The table below collects the calculated band gaps of 10 crystals that contain strontium, obtained with SCAN in VASP 6.6.1. Before these calculations, the structures were relaxed with another method, PBEsol. Mean atomic masses are taken from the formula rather than from the calculations.

| crystal | mean atomic mass (u) | band gap (eV) |
|---|---|---|
| SrCaO2 (P4/mmm) | 40 | 3.800 |
| Sr2NiWO6 (Fm-3m) | 51 | 2.417 |
| SrTi2PbO6 (P4/mmm) | 49 | 2.358 |
| BaSrTi2O6 (P4/mmm) | 42 | 2.245 |
| Sr2TiMnO6 (P4/mmm) | 37 | 0.172 |
| BaSrPt2As2 (P-3m1) | 127 | 0.000 |
| SrAg4BiP (R3m) | 108 | 0.000 |
| Sr2HfNbO6 (P4/mmm) | 54 | 0.000 |
| SrPb3 (Cu3Au type) | 177 | 0.000 |
| Sr2CdOsO6 (Fm-3m) | 57 | 0.000 |

A higher mean atomic mass is, for the most part, accompanied by a smaller band gap. Against this tendency, Sr2NiWO6 has a higher mean atomic mass than Sr2TiMnO6 (51 u against 37 u) but a larger band gap (2.417 eV against 0.172 eV). Splitting the table, the 7 crystals that contain oxygen average 1.570 eV in band gap, and the rest 0.000 eV.

Whether every one of these crystals can be made is not something these calculations reveal, and some exist only on paper.